We ran PBEsol calculations in PySCF 2.15.1 for 10 films that contain arsenic, and the table gives their ionisation energy, surface energy, electron affinity and minimum direct gap.

| crystal | crystal structure | film | ionisation energy (eV) | surface energy (J/m²) | electron affinity (eV) | minimum direct gap (eV) |
|---|---|---|---|---|---|---|
| Al3SbAs2(010) | Imm2 | 18.6 Å | 4.705 | 0.803 | 4.28 | 1.052 |
| CdAs(010) | Pbca | 3.9 Å | 4.514 | 0.432 | 3.64 | 1.045 |
| AlBAs2(11-20) | R3m | 9.2 Å | 4.768 | 0.622 | 4.44 | 0.794 |
| InAs(10-10) | wurtzite | 14.9 Å | 4.838 | 0.453 | 4.45 | 0.387 |
| KSn2AsBr2(11-20) | P-6m2 | 6.3 Å | 4.339 | 0.343 | 4.15 | 0.248 |
| Al2InSbAs2(010) | Imm2 | 8.5 Å | 4.583 | 0.616 | 4.10 | 0.867 |
| Al5SbAs4(100) | I-4m2 | 8.2 Å | 4.864 | 0.729 | 4.21 | 1.129 |
| Al2InAs3(100) | I-4m2 | 4.1 Å | 5.395 | 0.588 | 3.83 | 1.712 |
| In2SbAs(11-20) | R3m | 8.9 Å | 4.633 | 0.422 | 3.91 | 0.726 |
| AlB2Sb2As(11-20) | P3m1 | 3.8 Å | 5.032 | 0.797 | 4.01 | 1.187 |

There is a tendency for the minimum direct gap to be larger in crystals whose ionisation energy is higher. An exception appears with InAs(10-10) (ionisation energy 4.838 eV, minimum direct gap 0.387 eV) and CdAs(010) (ionisation energy 4.514 eV, minimum direct gap 1.045 eV): the crystal with the higher ionisation energy, InAs(10-10), has the smaller minimum direct gap. For the 6 crystals that contain aluminium, the mean minimum direct gap is 1.123 eV. For all other crystals it is 0.601 eV.